# Computed maximum atomic spin moments of crystals of space group P4/mmm

For 9 crystals of space group P4/mmm we computed the maximum atomic spin moments at the PBE level in FLEUR MaX-R8.1. The results are given in the following table. Unlike the other columns, the mean atomic mass is simply worked out from the formula.

```
crystal,mean atomic mass (u),max. spin moment of an atom (μB)
Co2Si5,36.9,0.519
MnFe2CoNi8,57.9,3.086
AlNi6Ru,60.0,1.223
CrGa2Fe,61.8,2.905
ZnFe2Ge,62.4,0.803
Mn2Ni9Pt,69.4,3.335
Co2Ni9Pt,70.1,1.823
FeMo,75.9,2.609
Nb2CoCu,77.1,0.690
```

For this set of crystals, knowing the maximum atomic spin moment tells us little about the mean atomic mass. For the maximum atomic spin moment, the range runs from 0.519 μB for Co2Si5 up to 3.335 μB for Mn2Ni9Pt.